# Volume per atom and band gap across crystals that contain zirconium

We calculated the volume per atom and band gap of 10 crystals that contain zirconium. The method was vdW-DF3-opt1, and the runs were done in Quantum ESPRESSO. The mean atomic mass is the exception among the columns. It follows from the formula alone. One caveat: these calculations say nothing about whether each crystal can be made. Some are only known on paper.

| crystal | structure | volume per atom (Å³) | mean atomic mass (u) | band gap (eV) |
|---|---|---|---|---|
| Zr2TeSeS2 | Pm | 24.961 | 75.52 | 0.00 |
| Zr2TeSeS2 | P2/m | 24.919 | 75.52 | 0.00 |
| ZrSeS | P2/m | 23.460 | 67.42 | 0.24 |
| Zr2PtS6 | P-31m | 21.351 | 63.32 | 1.11 |
| Ba2ZrSnO6 | Fm-3m | 14.346 | 58.06 | 4.10 |
| BaZrO3 | cubic perovskite | 14.745 | 55.31 | 3.20 |
| BaZrO3 | I4/mcm | 14.745 | 55.31 | 3.23 |
| ZrS3 | P2_1/m | 20.437 | 46.85 | 1.00 |
| SrZrO3 | I4/mcm | 13.775 | 45.37 | 3.73 |
| SrZrO3 | R-3c | 13.813 | 45.37 | 3.71 |

In the table, Zr2TeSeS2 (Pm) has the largest volume per atom. That value is 24.961 Å³. At the other end sits SrZrO3 (I4/mcm), with 13.775 Å³. Now compare the volume per atom with the band gap. Crystals whose volume per atom is larger mostly have a smaller band gap. This is a tendency, not a strict rule. Zr2PtS6 and ZrS3 break the pattern. The volume per atom of Zr2PtS6 is larger: 21.351 Å³ against 20.437 Å³. But its band gap is larger: 1.11 eV against 1.00 eV. Now split the table. 5 crystals contain sulfur. Their mean volume per atom is 23.026 Å³. The others average 14.285 Å³.